### Crystals that contain oxygen: calculated bulk moduli

Calculations with MACE-MPA-0 in MACE provided the bulk moduli of 6 crystals that contain oxygen, which are listed in the table below. Unlike the other columns, the mean atomic mass is obtained from the formula rather than from the calculations.

| crystal | structure | bulk modulus (GPa) | mean atomic mass (u) |
|---|---|---|---|
| ZnTe2O5 | Pbcn | 61 | 50.07 |
| LaAuO2 | Pnnm | 72 | 91.97 |
| TiRuSb2O6 | C2/m | 115 | 48.85 |
| Sr2ZrHfO6 | P4mm | 142 | 54.09 |
| Mn2Co4NiPdO8 | C2/m | 145 | 39.92 |
| La2NiSiO6 | P4/mmm | 188 | 46.06 |

Of all entries, La2NiSiO6 shows the highest bulk modulus and ZnTe2O5 the lowest, with values of 188 GPa and 61 GPa. A crystal with a higher bulk modulus usually has a lower mean atomic mass, with some exceptions. The trend does not hold for LaAuO2 and ZnTe2O5. Although the bulk modulus of LaAuO2 is higher, at 72 GPa compared with 61 GPa, its mean atomic mass is higher: 91.97 u against 50.07 u.